We calculated the density, lattice parameter a and minimum optical phonon frequency of 9 crystals of the Cu3Au type that contain iron with PET-OMat-S. The calculations were run in UPET 0.3.1, and the results are collected in the table below.

```
crystal  density (g/cm³)  a (Å)  min. optical phonon at Γ (cm⁻¹)
AlFe3                6.6   3.65                              221
GaFe3                8.1   3.66                              181
FeCu3                8.5   3.63                              164
Fe3Sn                8.7   3.80                              134
Fe3Pt               11.5   3.74                              132
Fe3Pd                8.8   3.73                              132
InFe3                8.5   3.81                              117
FePt3               17.9   3.91                              104
FeIr3               18.9   3.82                              102
```

- The density ranges from 6.6 g/cm³ for AlFe3 to 18.9 g/cm³ for FeIr3.
- Broadly, the minimum optical phonon frequency moves against the density: a higher density mostly goes with a lower minimum optical phonon frequency.
- Compare Fe3Sn with InFe3: the density of Fe3Sn is higher (8.7 g/cm³ against 8.5 g/cm³), while its minimum optical phonon frequency is higher (134 cm⁻¹ against 117 cm⁻¹). This runs against the tendency.
- Consider AlFe3 6.6 g/cm³, GaFe3 8.1 g/cm³, InFe3 8.5 g/cm³. Here one element moves down its group while the rest stay the same, and the density increases each time.